For 9 crystals that contain magnesium, the maximum atomic spin moments were calculated in VASP at the r2SCAN level and are listed in the table. The geometries used here were relaxed with PBE+U in a separate step. Unlike the other columns, the mean atomic mass needs no calculation and follows from the formula.

```json
[
  {"crystal": "Mg2ZnCo2O5", "structure": "P1", "mean atomic mass (u)": 31, "max. spin moment of an atom (μB)": 2.6},
  {"crystal": "MgMnO3", "structure": "R-3", "mean atomic mass (u)": 25, "max. spin moment of an atom (μB)": 2.9},
  {"crystal": "Na2MgVF7", "structure": "Imma", "mean atomic mass (u)": 23, "max. spin moment of an atom (μB)": 1.9},
  {"crystal": "RbMgNiF6", "structure": "Imma", "mean atomic mass (u)": 31, "max. spin moment of an atom (μB)": 2.2},
  {"crystal": "MgV3Mn4O12", "structure": "R-3", "mean atomic mass (u)": 29, "max. spin moment of an atom (μB)": 4.2},
  {"crystal": "Na3MgCo2F9", "structure": "P4/mmm", "mean atomic mass (u)": 25, "max. spin moment of an atom (μB)": 2.8},
  {"crystal": "Mg2Nb2Fe2O9", "structure": "P-3c1", "mean atomic mass (u)": 33, "max. spin moment of an atom (μB)": 3.7},
  {"crystal": "Mg3Mn3CoO8", "structure": "C2/m", "mean atomic mass (u)": 28, "max. spin moment of an atom (μB)": 4.4},
  {"crystal": "MgCr7O12", "structure": "Im-3", "mean atomic mass (u)": 29, "max. spin moment of an atom (μB)": 3.0}
]
```

Across the table the maximum atomic spin moment ranges from 1.9 μB for Na2MgVF7 to 4.4 μB for Mg3Mn3CoO8. The maximum atomic spin moment and the mean atomic mass show no clear relation in this table.